### Worked example: defect formation energy, outward shift of the neighbours and maximum shift of a host atom of tellurium vacancies

Here 8 tellurium vacancies are set out with their defect formation energy, outward shift of the neighbours and maximum shift of a host atom. None of these figures is measured: each was computed with PET-OMat-S in UPET 0.3.1.

```
crystal     crystal structure                                                                                         defect  defect formation energy (eV)  mean outward shift of neighbours (Å)  max. shift of a host atom (Å)
BaTe                CsCl type                                                                   Te vacancy, cell of 31 atoms                          -0.1                                   0.2                           0.26
CoPdTe4                  P2/m  Te vacancy (next to 2 Co and 1 Pd), −1.6% biaxial strain in the (001) plane, cell of 23 atoms                           1.4                                   0.1                           0.14
In4Te5S                    Cm                                                     Te vacancy (site 2 of 3), cell of 29 atoms                           1.5                                   0.1                           1.59
MoTeS                       –                                                            Te vacancy, sheet, cell of 35 atoms                           1.9                                   0.0                           0.12
Cd2TeSe                 P-4m2                            Te vacancy, +2% biaxial strain in the (001) plane, cell of 31 atoms                           2.2                                  -0.1                           0.84
Mg2ZnCdTe4                 Cm                                           Te vacancy (next to 3 Mg and 1 Zn), cell of 31 atoms                           3.3                                  -0.2                           0.71
Cs2MnTe2                 Ibam                                                                   Te vacancy, cell of 29 atoms                           3.4                                  -0.1                           0.30
MgCd3HgTe5               Imm2                                                     Te vacancy (site 3 of 5), cell of 29 atoms                           2.8                                  -0.2                           0.89
```

Averaged over the 3 crystals that contain cadmium, the outward shift of the neighbours comes to -0.2 Å, compared with 0.1 Å for the rest. As a general tendency, where the defect formation energy is higher, the outward shift of the neighbours is smaller. Compare the Te vacancy in Cs2MnTe2 with the Te vacancy in MgCd3HgTe5. The defect formation energy of the Te vacancy in Cs2MnTe2 is higher (3.4 eV against 2.8 eV), while its outward shift of the neighbours is larger (-0.1 Å against -0.2 Å). Defect energies here refer to neutral defects, with atoms exchanged with the pure elements.